# Table of band gaps for crystals of space group R32

This section reports band gaps of 12 crystals of space group R32, computed with PBE in Quantum ESPRESSO. The input structures were relaxed with PBEsol prior to this work. The mean atomic mass requires no calculation beyond the formula of each crystal.

```
crystal    band gap (eV)  mean atomic mass (u)
Ni3S2              0.000                    48
NaLiMo2O6          0.000                    32
KLiNb2S6           0.000                    42
KLiBi2O6           0.257                    56
YAlSe3             1.073                    71
ZnSnO3             1.209                    46
MgSnO3             2.389                    38
MgGeO3             3.062                    29
ZnSiO3             3.305                    28
SrHfAl2O6          3.923                    42
ScAlO3             4.443                    24
MgSiO3             5.153                    20
```

There is a tendency for the mean atomic mass to be lower in crystals whose band gap is larger, with some exceptions. ZnSnO3 and NaLiMo2O6 do not follow this tendency. ZnSnO3 has the larger band gap (1.209 eV against 0.000 eV), but its mean atomic mass (46 u) is higher than that of NaLiMo2O6 (32 u). The band gap decreases steadily along the series MgSiO3 5.153 eV, MgGeO3 3.062 eV, MgSnO3 2.389 eV.

The results say nothing about whether every crystal listed can be produced. Some of them exist only on paper.